For this part of the work we calculated the mean nearest-neighbour distance, maximum zone-centre phonon frequency without LO shift, band gap and minimum optical phonon frequency of 8 crystals that contain sulfur, using r2SCAN+D4 as implemented in the unnamed code, and the results are collected in the table below.

| crystal | structure | mean nearest-neighbour distance (Å) | max. phonon at Γ, no LO shift (cm⁻¹) | band gap (eV) | min. optical phonon at Γ (cm⁻¹) |
|---|---|---|---|---|---|
| Mg3Zn2CdSe3S3 | P31m | 2.4152 | 347.5 | 2.414 | 64.64 |
| La4TeSO4 | Cmmm | 2.5890 | 541.7 | 2.808 | 53.60 |
| ZnCd2S3 | Imm2 | 2.3972 | 318.8 | 1.800 | 51.45 |
| CdS | wurtzite | 2.5346 | 300.1 | 1.662 | 41.20 |
| CdHgS2 | R3m | 2.5419 | 294.9 | 0.531 | 28.25 |
| GaS | P6_3/mmc | 2.3263 | 366.3 | 1.916 | 22.05 |
| GaInSeS | P3m1 | 2.4934 | 312.7 | 1.065 | 18.69 |
| SiS2 | C222_1 | 2.1263 | 569.2 | 3.031 | -45.47 |

In most cases, the crystals whose maximum zone-centre phonon frequency without LO shift is higher are also those whose band gap is larger. The comparison between GaS and Mg3Zn2CdSe3S3 runs the other way. Although the maximum zone-centre phonon frequency without LO shift of GaS is higher, at 366.3 cm⁻¹ against 347.5 cm⁻¹, its band gap is smaller, at 1.916 eV against 2.414 eV. Although the maximum zone-centre phonon frequency without LO shift of CdS (300.1 cm⁻¹) is very close to that of CdHgS2 (294.9 cm⁻¹), the two differ clearly in band gap, with 1.662 eV against 0.531 eV. On average, the maximum zone-centre phonon frequency without LO shift is 315.3 cm⁻¹ among the 4 crystals that contain cadmium, compared with 447.5 cm⁻¹ among the rest of the table.

In the phonon table below, a negative frequency stands for an imaginary one, which means the structure is not stable in this form.